# Calculated Young's modulus and longitudinal speed of sound of crystals of space group P2/m that contain copper

This table collects Young's modulus and longitudinal speed of sound for 13 crystals of space group P2/m that contain copper, each calculated with MACE-MPA-0 in MACE.

| crystal | Young's modulus (GPa) | longitudinal speed of sound (km/s) |
|---|---|---|
| CuAuSnBi | 51.85 | 2.94 |
| Ni3Cu2Ag3Sn4 | 47.75 | 3.24 |
| Cu3AuSn4 | 59.22 | 3.39 |
| Co3CuTe4 | 87.99 | 3.95 |
| In2NiCu | 101.02 | 4.12 |
| Al2CuPt | 144.51 | 4.94 |
| ScIn3Cu4O8 | 88.63 | 5.23 |
| GaIn3Cu4O8 | 101.21 | 5.27 |
| GaInCu2O4 | 123.49 | 5.61 |
| Al5Cu | 62.72 | 5.72 |
| Al2CoCu | 151.34 | 6.03 |
| Li4FeCuO4 | 107.36 | 6.16 |
| AlGaCu2O4 | 165.40 | 6.50 |

Crystals with a higher longitudinal speed of sound mostly have a higher Young's modulus as well. Compare Al5Cu with Al2CuPt. Al5Cu has the higher longitudinal speed of sound, 5.72 km/s against 4.94 km/s, and still its Young's modulus of 62.72 GPa is lower than the 144.51 GPa of Al2CuPt.